We computed formation energy and volume per atom with SevenNet-0 in SevenNet for 8 crystals that contain tin, and the table gives the results. The mean atomic mass column is not a result of the calculations but follows from the formula.

```
crystal	structure	mean atomic mass (u)	formation energy (eV/atom)	volume per atom (Å³)
Na2SiSnCO7	P2_1/m	26.40	-2.011	13.827
GeSnO4	P2_12_12	42.56	-1.609	10.929
Mg2HfSnO6	P4/mmm	44.18	-2.087	13.231
NbSnO4	Cmmm	45.94	-2.044	12.470
ZnSnN2	R3m	53.03	0.079	14.054
TlAuSnF6	P3m1	70.45	-1.788	16.548
Cd3SnO	Pm-3m	94.39	-0.199	21.040
Co3Pt4Sn4	P3m1	130.18	-0.203	16.772
```

On the whole, the volume per atom follows the mean atomic mass: a crystal with a higher mean atomic mass usually has a larger volume per atom. The tendency does not hold for NbSnO4 compared with Na2SiSnCO7. Although the mean atomic mass of NbSnO4 is higher, at 45.94 u against 26.40 u, its volume per atom of 12.470 Å³ is smaller than the 13.827 Å³ of Na2SiSnCO7. Of all entries, Cd3SnO has the largest volume per atom, at 21.040 Å³, and GeSnO4 the smallest, at 10.929 Å³.